# Table of density, formation energy and volume per atom for crystals of four elements

Calculated values of the density, formation energy and volume per atom follow for 13 crystals of four elements. The method is PBEsol, and the program is SIESTA 5.4.2.

| crystal | structure | density (g/cm³) | formation energy (eV/atom) | volume per atom (Å³) |
|---|---|---|---|---|
| BaNi2BiAs | I4mm | 8.25 | -0.451 | 21.68 |
| NiPdTeS | P3m1 | 7.84 | -0.210 | 17.20 |
| LaAl2BiO6 | Fm-3m | 7.71 | -2.942 | 10.73 |
| V4Ni4Si3Ge | Pm | 6.77 | -0.578 | 12.17 |
| HfTi2TaSi8 | Pm | 6.43 | -0.601 | 14.63 |
| V4AsPC2 | P-6m2 | 6.13 | -0.724 | 11.30 |
| LuTiSO6 | P312 | 5.96 | -2.421 | 10.86 |
| Ga4InSb3As2 | R3m | 5.44 | -0.167 | 27.75 |
| Sr2ZrTiO6 | P4mm | 5.24 | -3.502 | 13.02 |
| NaGa2CuO4 | P-6m2 | 5.12 | -1.515 | 11.75 |
| GeSn3Se3S5 | P1 | 4.80 | -0.390 | 23.82 |
| AlIn5B2P8 | Pm | 4.28 | -0.065 | 21.09 |
| CaLi4CdGe2 | R-3m | 3.94 | -0.368 | 17.17 |

Highest value of formation energy: AlIn5B2P8, -0.065 eV/atom. Lowest value: Sr2ZrTiO6, -3.502 eV/atom. A larger volume per atom generally goes with a higher formation energy. Sr2ZrTiO6 and V4AsPC2 run against this tendency. Sr2ZrTiO6 has the larger volume per atom, 13.02 Å³ against 11.30 Å³, but its formation energy, -3.502 eV/atom, is lower than the -0.724 eV/atom of V4AsPC2. Another counterexample: the volume per atom is larger for BaNi2BiAs (21.68 Å³) than for NiPdTeS (17.20 Å³), whereas the formation energy is lower for BaNi2BiAs (-0.451 eV/atom) than for NiPdTeS (-0.210 eV/atom). Mean formation energy: -2.595 eV/atom for the 4 crystals that contain oxygen, -0.395 eV/atom for the rest. Calculations of this kind do not show whether all of these crystals can be made. Some of them exist only on paper.